Numerical experiment: mean nearest-neighbour distance, work function and surface energy of films that contain copper

For each of 11 films that contain copper, the mean nearest-neighbour distance, work function and surface energy were calculated with PBEsol in Quantum ESPRESSO and entered in the table below.

```
crystal       crystal structure    film  mean nearest-neighbour distance (Å)  work function (eV)  surface energy (J/m²)
AlCu(100)                  C2/m   5.9 Å                                2.411               4.290                    1.6
InCuF4(100)                C2/m  10.3 Å                                2.026               5.250                    0.7
NiCu2(100)                 Immm   5.0 Å                                2.408               4.616                    2.2
Al3Cu(010)                 C2/m   8.4 Å                                2.586               4.117                    1.1
NiCu(100)                  C2/m   4.0 Å                                2.421               5.122                    2.0
Cu5Pt(100)                 C2/m  10.5 Å                                2.483               4.661                    1.9
NbCu(10-10)           NiAs type  13.8 Å                                2.398               4.798                    1.3
Ga2Cu(001)               P4/mmm  17.3 Å                                2.562               4.750                    1.1
ScZrCu2(110)             P4/mmm   6.8 Å                                2.686               3.676                    1.6
Cu2AuSn(010)               Cmcm   9.6 Å                                2.645               4.608                    0.9
LaCu2(11-20)             P6/mmm  10.7 Å                                2.634               3.446                    1.3
```

On the whole, the mean nearest-neighbour distance is smaller where the work function is larger. The tendency fails for Ga2Cu(001) relative to AlCu(100): the work function is larger for Ga2Cu(001) (4.750 eV, as against 4.290 eV), whereas the mean nearest-neighbour distance is larger (2.562 Å, as against 2.411 Å). The largest work function belongs to InCuF4(100) (5.250 eV) and the smallest to LaCu2(11-20) (3.446 eV).